For 13 point defects in crystals that contain sodium, the gap between filled and empty levels and maximum atomic spin moment come from calculations with r2SCAN in the unnamed code. The table collects them. Before these calculations, the structures had been relaxed with PBEsol.

| crystal | crystal structure | defect | gap between filled and empty levels (eV) | max. spin moment of an atom (μB) |
|---|---|---|---|---|
| Na4SnO4 | P-1 | Sn vacancy, cell of 35 atoms | 1.02 | 0.907 |
| Na3VO4 | I-42m | V vacancy, cell of 31 atoms | 0.91 | 0.191 |
| NaLiNb2O6 | R3 | Cl-doped, cell of 40 atoms | 0.87 | 0.212 |
| NaLiAsPN4 | I-4 | S-doped, cell of 32 atoms | 0.54 | 0.164 |
| Na2GaCoO4 | C2/m | N-doped, cell of 32 atoms | 0.06 | 1.676 |
| Na2AlNiF7 | Imma | Al vacancy, cell of 43 atoms | 0.00 | 1.151 |
| K2NaAlF6 | Fm-3m | Zn-doped, cell of 40 atoms | 0.00 | 0.284 |
| Na2Cu2TeO6 | C2/m | Cu vacancy, cell of 32 atoms | 0.00 | 0.659 |
| Na2WO4 | spinel | Na-on-W antisite, cell of 56 atoms | 0.00 | 1.065 |
| NaCu7O4 | C2/m | F-doped, cell of 24 atoms | 0.00 | 0.115 |
| PaNa3F8 | I4/mmm | F vacancy, cell of 23 atoms | 0.00 | 0.542 |
| Na6MnCl8 | Fm-3m | Na vacancy, cell of 29 atoms | 0.00 | 4.008 |
| NaV3O8 | P2_1/m | O vacancy (site 1 of 8), cell of 47 atoms | 0.00 | 0.294 |

The gap between filled and empty levels does not follow the maximum atomic spin moment in any clear way here. The largest maximum atomic spin moment belongs to the Na vacancy in Na6MnCl8, at 4.008 μB. The smallest belongs to F-doped NaCu7O4, at 0.115 μB.